## Crystals that contain dysprosium: volume per atom and formation energy

This table contains volume per atom and formation energy of 12 crystals that contain dysprosium. The values come from PBE calculations run in VASP 6.6.1. Mean atomic masses are derived from the formulas, not from the calculations.

```
crystal       structure  volume per atom (Å³)  formation energy (eV/atom)  mean atomic mass (u)
DyCo8NiSi2     I4_1/amd                  12.1                      -0.340                    62
SmDyMn8C2        P6/mmm                  13.2                      -0.023                    65
SmDyFe17            R3m                  13.6                       0.008                    66
Dy2Fe15Co2         R-3m                  13.3                      -0.007                    67
LaDy3Al6Co2    P6_3/mmc                  20.8                      -0.408                    76
Dy3Ni7B2       P6_3/mmc                  13.2                      -0.514                    77
Dy3Ni6Si2         Im-3m                  15.2                      -0.663                    81
Dy3Ga2Ni6         Im-3m                  15.9                      -0.556                    89
DyY9In3Fe      P6_3/mmc                  28.4                      -0.283                    97
DyCoGe             Pnma                  17.5                      -0.662                    98
Dy9Co2As4        P4/mbm                  23.3                      -0.836                   125
Dy12Mn2Co3Pb       Immm                  24.6                      -0.154                   136
```

The data show a tendency for mean atomic mass to increase with volume per atom: entries with a larger volume per atom mostly have a higher mean atomic mass. The tendency does not hold for SmDyFe17 compared with Dy3Ni7B2. With volume per atom values of 13.6 Å³ and 13.2 Å³, their mean atomic masses are 66 u and 77 u, so the mean atomic mass of SmDyFe17 is lower. A second exception is LaDy3Al6Co2 against Dy3Ni6Si2: the volume per atom of LaDy3Al6Co2 is larger (20.8 Å³ against 15.2 Å³), yet its mean atomic mass is lower (76 u against 81 u). The densities here come from PBE, which usually gives slightly larger volumes than measured and therefore slightly lower densities. Calculations of this type leave open whether these crystals can all be made. Some of them have so far existed only on paper.